**Single layers, band gap and ionisation energy**

For each of 6 single layers, the table gives band gap and ionisation energy. These are r2SCAN results obtained with the unnamed plane-wave code.

```
crystal  band gap (eV)  ionisation energy (eV)
PbBr2              3.2                   7.278
GaS                2.8                   6.461
ScTeCl             2.4                   7.253
HfS2               1.7                   6.734
Sn2BrN             0.7                   5.405
HfTeS              0.3                   4.862
```

Ionisation energy and band gap tend to rise together: where ionisation energy is higher, band gap is mostly larger. One exception: ScTeCl, with ionisation energy 7.253 eV, has a band gap of 2.4 eV, while GaS, with ionisation energy 6.461 eV, has 2.8 eV. So ScTeCl has the higher ionisation energy but its band gap is smaller. Of the crystals listed, PbBr2 has the largest band gap and HfTeS the smallest.